Bulk modulus, Fermi velocity and shear modulus for a set of crystals of two elements

For 6 crystals of two elements, we calculated the bulk modulus, Fermi velocity and shear modulus with PBE, using CP2K. The results are collected in the table below.

```
crystal,bulk modulus (GPa),mean Fermi velocity (×10⁵ m/s),shear modulus (GPa)
MnPd (P4/mmm),135,6.815,50.5
ScAl (CsCl type),77,4.646,40.7
SnPb3 (R3m),28,7.517,11.3
TiAl3 (Pmm2),97,4.394,62.9
Nb3W (P4/mmm),201,5.434,38.4
CuRu (CsCl type),213,3.703,59.2
```

As a rule, the Fermi velocity tends to be lower where the shear modulus is higher. Against the tendency, the Fermi velocity of MnPd is higher than that of ScAl (6.815 ×10⁵ m/s against 4.646 ×10⁵ m/s), even though MnPd has the higher shear modulus (50.5 GPa against 40.7 GPa).